The following table contains calculated maximum gap near the Fermi level and substitution energy for 9 point defects in crystals that contain aluminium. The calculations were done with PBEsol in ABINIT 10.8.3.

```
crystal    crystal structure                      defect  max. gap near the Fermi level (eV)  substitution energy (eV)
Al3GaO6                   R3   W-doped, cell of 40 atoms                                3.55                      6.66
Al2O3                   R-3c  Pb-doped, cell of 40 atoms                                2.89                      8.47
ScAl2GaN4               P3m1  Si-doped, cell of 32 atoms                                2.34                      1.70
AlInO3                   R3c  Si-doped, cell of 40 atoms                                2.21                      2.19
AlInP2                 I-42d  Zn-doped, cell of 32 atoms                                1.59                      0.82
GaAl3N4                Pm-3m  Se-doped, cell of 32 atoms                                1.39                      7.08
AlGa2P3                 P3m1  In-doped, cell of 48 atoms                                1.39                      0.88
Al6As5P                   Cm  Zn-doped, cell of 36 atoms                                1.30                      1.31
YSc3AlN5                  Cm  Si-doped, cell of 30 atoms                                0.32                      7.03
```

Of the crystals in the table, Pb-doped Al2O3 has the highest substitution energy (8.47 eV) and Zn-doped AlInP2 the lowest (0.82 eV). In this table I see no clear relation between the substitution energy and the maximum gap near the Fermi level. The mean substitution energy is 1.00 eV among the 3 crystals that contain phosphorus and 5.52 eV among the others. All defects considered here are neutral. I give their energies for atoms exchanged with the pure elements.